**Calculated mean nearest-neighbour distance and surface energy of films that contain tin**

The table lists the mean nearest-neighbour distance and surface energy of 7 films that contain tin. All values were calculated with MACE-MPA-0 in MACE.

| crystal | crystal structure | film | mean nearest-neighbour distance (Å) | surface energy (J/m²) |
|---|---|---|---|---|
| SnSe(001) | rock salt | 9.0 Å | 2.94 | 0.243 |
| HfSnS4(110) | Imma | 10.4 Å | 2.49 | 0.400 |
| SnPb2Se3(11-20) | P-3m1 | 4.3 Å | 2.81 | 0.146 |
| Sn4PbSe5(100) | I4/mmm | 8.5 Å | 2.82 | 0.162 |
| GeSn(100) | C2/m | 8.1 Å | 2.70 | 0.401 |
| SnAs(110) | rock salt | 12.1 Å | 2.78 | 0.390 |
| CdSnO3(001) | Pnma | 8.2 Å | 2.11 | 1.082 |

Crystals with a larger mean nearest-neighbour distance mostly have a lower surface energy. Compare SnSe(001) with SnPb2Se3(11-20). The mean nearest-neighbour distance is larger for SnSe(001) (2.94 Å against 2.81 Å). The surface energy is higher for SnSe(001) (0.243 J/m² against 0.146 J/m²). This runs against the tendency. The 3 crystals that contain selenium have a mean surface energy of 0.184 J/m². The remaining crystals have a mean of 0.568 J/m².